### Films with (11-20) faces that contain arsenic compared by work function and density of states near the Fermi level

The table below lists 8 films with (11-20) faces that contain arsenic with their work function and density of states near the Fermi level, all calculated with PBEsol in VASP.

\begin{tabular}{lrrrr}
\hline
crystal & crystal structure & film & work function (eV) & DOS within 0.2 eV of the Fermi level (states/eV per atom) \\
\hline
SrPdAs(11-20) & P6\_3/mmc & 6.4 Å & 3.58 & 1.16 \\
Ba2CoPdAs2(11-20) & – & 9 Å, Co at the surface & 3.14 & 0.89 \\
Mn2BiAs(11-20) & P-6m2 & 3.8 Å & 4.37 & 0.76 \\
Ba2AuPtAs2(11-20) & P-6m2 & 8.8 Å & 3.43 & 0.59 \\
GaCuPtAs(11-20) & P3m1 & 3.8 Å & 4.57 & 0.54 \\
AlB2AsP2(11-20) & P3m1 & 5.0 Å & 5.30 & 0.38 \\
BeGeAsP(11-20) & R3m & 5.6 Å & 5.44 & 0.27 \\
MnAsO3(11-20) & R3m & 10.9 Å & 5.44 & 0.17 \\
\hline
\end{tabular}

The density of states near the Fermi level and the work function mostly move in opposite directions here. A crystal with a higher density of states near the Fermi level usually has a smaller work function. The trend does not hold for SrPdAs(11-20) and Ba2CoPdAs2(11-20). The density of states near the Fermi level is 1.16 states/eV per atom for SrPdAs(11-20) and 0.89 states/eV per atom for Ba2CoPdAs2(11-20), while the work function is 3.58 eV for SrPdAs(11-20), which is larger than the 3.14 eV of Ba2CoPdAs2(11-20).